## Computed band gap, bulk modulus and volume per atom of crystals that contain oxygen

The table lists 10 crystals that contain oxygen. For each, it gives the band gap, bulk modulus and volume per atom. The values were calculated with r2SCAN+rVV10 in the unnamed code.

```
crystal	structure	band gap (eV)	bulk modulus (GPa)	volume per atom (Å³)
MgH2O2	P-3m1	5.3	61	7.844
Ca2SnO4	Pbam	3.5	136	12.895
Sr2HfPbO6	Fm-3m	3.3	157	14.361
Ba2ZrGeO6	Amm2	2.9	130	13.695
Lu2Zr2O7	Fd-3m	2.7	186	12.665
In2O3	Pbcn	1.6	188	12.236
Ca4Sb2O	I4/mmm	1.2	55	25.229
WO2	P6_3/mmc	1.2	120	11.330
AlInCu2O4	P-3m1	1.0	161	11.642
W3MoO8	P-6m2	0.4	118	11.300
```

The highest bulk modulus belonged to In2O3. It came to 188 GPa. The lowest belonged to Ca4Sb2O, at 55 GPa. We looked for a link between bulk modulus and volume per atom. The table showed none that was clear.